For 10 point defects in crystals that contain cobalt, distance to the site's neighbours and change in volume per atom were calculated with PBEsol using the unnamed code and are tabulated below.

```json
[
  {"crystal": "CoSi", "crystal structure": "P2_13", "defect": "12.5% Al", "mean distance to neighbours (Å)": 2.5586, "change in volume (%)": 4.4},
  {"crystal": "FeCo2Si", "crystal structure": "Heusler", "defect": "Pb-doped, cell of 32 atoms", "mean distance to neighbours (Å)": 2.5622, "change in volume (%)": 3.3},
  {"crystal": "Al2CoAg", "crystal structure": "P4/mmm", "defect": "Pb-doped, cell of 32 atoms", "mean distance to neighbours (Å)": 2.6475, "change in volume (%)": 3.0},
  {"crystal": "Co3PdSi4", "crystal structure": "R3", "defect": "25% Ga", "mean distance to neighbours (Å)": 2.6227, "change in volume (%)": 2.7},
  {"crystal": "Co3PtSi4", "crystal structure": "Amm2", "defect": "Pd-doped, cell of 32 atoms", "mean distance to neighbours (Å)": 2.6993, "change in volume (%)": 2.2},
  {"crystal": "CoNiB", "crystal structure": "Ima2", "defect": "12.5% Mn", "mean distance to neighbours (Å)": 2.4520, "change in volume (%)": 1.0},
  {"crystal": "Co2NiSi6", "crystal structure": "I4/mmm", "defect": "Zn-doped, cell of 36 atoms", "mean distance to neighbours (Å)": 2.4026, "change in volume (%)": 0.7},
  {"crystal": "CoSi2", "crystal structure": "fluorite", "defect": "Ni-doped, cell of 24 atoms", "mean distance to neighbours (Å)": 2.3276, "change in volume (%)": 0.2},
  {"crystal": "MnCo2Ge", "crystal structure": "Heusler", "defect": "Ga-doped, cell of 32 atoms", "mean distance to neighbours (Å)": 2.4662, "change in volume (%)": -0.2},
  {"crystal": "ZrCo2Si2", "crystal structure": "I4/mmm", "defect": "V-doped, cell of 25 atoms", "mean distance to neighbours (Å)": 2.9230, "change in volume (%)": -1.5}
]
```

The change in volume per atom does not follow the distance to the site's neighbours in any clear way here.